**Point defects in crystals that contain silicon: maximum gap near the Fermi level and maximum atomic spin moment**

Calculated values of maximum gap near the Fermi level and maximum atomic spin moment for 11 point defects in crystals that contain silicon follow. Method: LDA, program: SIESTA 5.4.2. Structures were relaxed beforehand with PBE.

| crystal | crystal structure | defect | max. gap near the Fermi level (eV) | max. spin moment of an atom (μB) |
|---|---|---|---|---|
| Si3N4 | I-43d | B-doped, cell of 28 atoms | 3.48 | 0.10 |
| HfSiO4 | F-43m | Ag-doped, cell of 24 atoms | 2.79 | 0.20 |
| Si2N2O | Cmc2_1 | Cl-doped, cell of 30 atoms | 3.66 | 0.21 |
| SiO2 | I-4 | B-doped, cell of 36 atoms | 5.68 | 0.24 |
| Sc2Si2O7 | C2/m | Sb-doped, cell of 33 atoms | 1.96 | 0.29 |
| ScTaSi2O8 | I-4m2 | Ta vacancy, cell of 47 atoms | 3.03 | 0.41 |
| Si2GeSn3N8 | Pm | Si vacancy (site 1 of 2), cell of 27 atoms | 0.45 | 0.45 |
| Si3GeO8 | Cmmm | F interstitial, cell of 25 atoms | 1.95 | 0.60 |
| SiGe3N4O2 | P1 | C-doped, cell of 30 atoms | 1.93 | 0.62 |
| WSiO4 | I-4m2 | Al-doped, cell of 24 atoms | 2.34 | 0.70 |
| SnSiO4 | Cmmm | 3.12% N, +3% biaxial strain in the (010) plane | 0.72 | 0.72 |

A larger maximum gap near the Fermi level tends to go with a smaller maximum atomic spin moment in this set. Compare Al-doped WSiO4 with the Si vacancy in Si2GeSn3N8: maximum gap near the Fermi level 2.34 eV and 0.45 eV, maximum atomic spin moment 0.70 μB and 0.45 μB. Here the larger maximum gap near the Fermi level comes with the larger maximum atomic spin moment. B-doped SiO2 is another exception. Its maximum gap near the Fermi level is larger than that of B-doped Si3N4 (5.68 eV against 3.48 eV), yet its maximum atomic spin moment is larger than that of B-doped Si3N4 (0.24 μB against 0.10 μB). For the remaining entries the mean maximum gap near the Fermi level is 2.96 eV, against 1.44 eV for the 3 that contain germanium. A pair close in maximum gap near the Fermi level is Sb-doped Sc2Si2O7 and the F interstitial in Si3GeO8 (1.96 eV, 1.95 eV). Their maximum atomic spin moments are 0.29 μB and 0.60 μB.